Worked example: volume per atom, band gap and density of crystals that contain tin

Here we look at 6 crystals that contain tin. Their volume per atom, band gap and density, given in the table, come from calculations with r2SCAN+rVV10 carried out in VASP 6.6.1.

```
crystal  structure  volume per atom (Å³)  band gap (eV)  density (g/cm³)
SnO2        rutile                  12.1           1.77              6.9
SnTe     rock salt                  31.8           0.05              6.4
Ge2SnO3       Cmmm                  15.7           0.00              5.5
ZrSnI6         R-3                  39.5           1.20              5.1
SnS2     CdI2 type                  23.0           1.76              4.4
ZrSnI6       Fm-3m                  53.0           1.83              3.8
```

The volume per atom ranges from 12.1 Å³ for SnO2 up to 53.0 Å³ for ZrSnI6 (Fm-3m). As a rule, though not without exceptions, a higher density goes together with a smaller volume per atom in this table. SnTe and Ge2SnO3 go against this tendency. SnTe has the higher density (6.4 g/cm³ against 5.5 g/cm³), yet its volume per atom is larger: 31.8 Å³ against 15.7 Å³. Why is SnTe denser than Ge2SnO3 when its atoms have more room? The answer is the mass of those atoms. With a mean atomic mass of 123.2 u, against 52.0 u for Ge2SnO3, the numerator in mean atomic mass over volume per atom grows by more than the denominator, and the density of SnTe comes out higher.